This table covers 11 point defects in crystals that contain scandium. The columns give change in volume per atom and distance to the site's neighbours, calculated with MACE-MPA-0 using MACE.

| crystal | crystal structure | defect | change in volume (%) | mean distance to neighbours (Å) |
|---|---|---|---|---|
| ScTaO4 | P2/c | Pb-doped, cell of 24 atoms | 4.1 | 2.3101 |
| ScAl2GaO6 | R3 | Zn-doped, cell of 40 atoms | 2.1 | 2.1368 |
| YSc6N7 | R-3m | 4.76% O | -0.4 | 2.3275 |
| Sc4AlInN6 | C2/m | 8.33% O | -0.1 | 2.2910 |
| Sc3GaN4 | R-3m | Hg-doped, cell of 32 atoms | 2.8 | 2.3185 |
| Y2Sc2AlN5 | Cm | 25% Pb | 6.1 | 2.5495 |
| Y3ScO6 | R3 | Cd-doped, cell of 30 atoms | 0.4 | 2.4150 |
| ScTe | P6_3/mmc | 6.25% W | -1.7 | 2.8579 |
| ScTi3N4 | Pm-3m | Mg-doped, cell of 32 atoms | 0.4 | 2.1894 |
| La3ScO6 | Amm2 | 16.7% F | 2.1 | 2.7331 |
| Sc4C3 | I-43d | Cd-doped, cell of 28 atoms | -0.1 | 2.3420 |

For the change in volume per atom, ScTe with 6.25% W marks the low end of the table and Y2Sc2AlN5 with 25% Pb the high end. Between the distance to the site's neighbours and the change in volume per atom, this table shows no clear connection. The distance to the site's neighbours hardly separates Pb-doped ScTaO4 (2.3101 Å) from YSc6N7 with 4.76% O (2.3275 Å). The change in volume per atom does, at 4.1 % and -0.4 %.